Calculated band gap, ionisation energy and electron affinity of films that contain aluminium

The table lists the band gap, ionisation energy and electron affinity of 12 films that contain aluminium. All values were calculated with LAK in VASP. The structures used here come from an earlier relaxation with PBE.

```
crystal              crystal structure    film  band gap (eV)  ionisation energy (eV)  electron affinity (eV)
Al3Ga3Bi2SbAs3(010)                 Cm  19.2 Å           0.61                    4.34                    3.74
Al2BiAs(11-20)                    P3m1   6.4 Å           0.49                    4.77                    4.28
AlBN2(010)                          Cm   8.2 Å           2.38                    4.96                    2.58
Al2PN(11-20)                      P3m1   8.7 Å           1.78                    5.37                    3.59
AlGa2As3(100)                    I-4m2  10.2 Å           1.36                    5.39                    4.02
AlB3N4(11-20)                     P3m1   6.8 Å           2.63                    5.58                    2.95
AlAs(110)                  zinc blende  22.3 Å           1.59                    5.67                    4.08
AlGaInP3(010)                       Cm   6.0 Å           1.10                    5.81                    4.70
AlN(10-10)                    wurtzite  13.5 Å           3.13                    5.86                    2.73
GaAlP2(11-20)                      R3m   7.8 Å           1.96                    6.01                    4.05
AlGaO3(100)                       C2/m  11.8 Å           3.81                    7.23                    3.43
Al2O3(10-11)                      R-3c   7.9 Å           4.36                    7.73                    3.38
```

At the top of the range in electron affinity stands AlGaInP3(010), with 4.70 eV. At the bottom stands AlBN2(010), with 2.58 eV. As a tendency, the band gap is smaller in crystals whose electron affinity is larger. This does not hold for every pair. AlAs(110) does not fit the pattern when set beside Al3Ga3Bi2SbAs3(010). Its electron affinity is larger (4.08 eV against 3.74 eV). Its band gap is larger (1.59 eV against 0.61 eV). The tendency also fails for AlGaO3(100) and AlBN2(010). Of the two, AlGaO3(100) has the larger electron affinity, 3.43 eV against 2.58 eV. Even so, its band gap of 3.81 eV is larger than the value of 2.38 eV for AlBN2(010).